Here 12 crystals of two elements are compared by their density and formation energy, each value calculated with optPBE-vdW as implemented in VASP 6.6.1.

| crystal | density (g/cm³) | formation energy (eV/atom) |
|---|---|---|
| WB (I4_1/amd) | 15.25 | -0.31 |
| MoB (I4_1/amd) | 8.43 | -0.46 |
| NbF4 (I4/mmm) | 4.09 | -3.10 |
| VGe2 (I4/mmm) | 7.21 | -0.06 |
| CO (P2_13) | 1.11 | -0.54 |
| TiPd2 (I4/mmm) | 9.20 | -0.63 |
| CO (rock salt) | 2.88 | 2.10 |
| Ge3C (P-4m2) | 5.38 | 0.52 |
| TiB (I4_1/amd) | 4.56 | -0.80 |
| CoGe (P2_13) | 8.66 | -0.15 |
| TiAu2 (I4/mmm) | 14.06 | -0.45 |
| Zn3Pt (P-6m2) | 10.55 | -0.19 |

Within this table, density and formation energy show no clear relation. Reading down the column, CO (rock salt) has the highest formation energy, 2.10 eV/atom, and NbF4 the lowest, -3.10 eV/atom. Splitting the table helps. For the 3 crystals that contain carbon, the mean formation energy is 0.69 eV/atom, and for the remaining ones it is -0.68 eV/atom.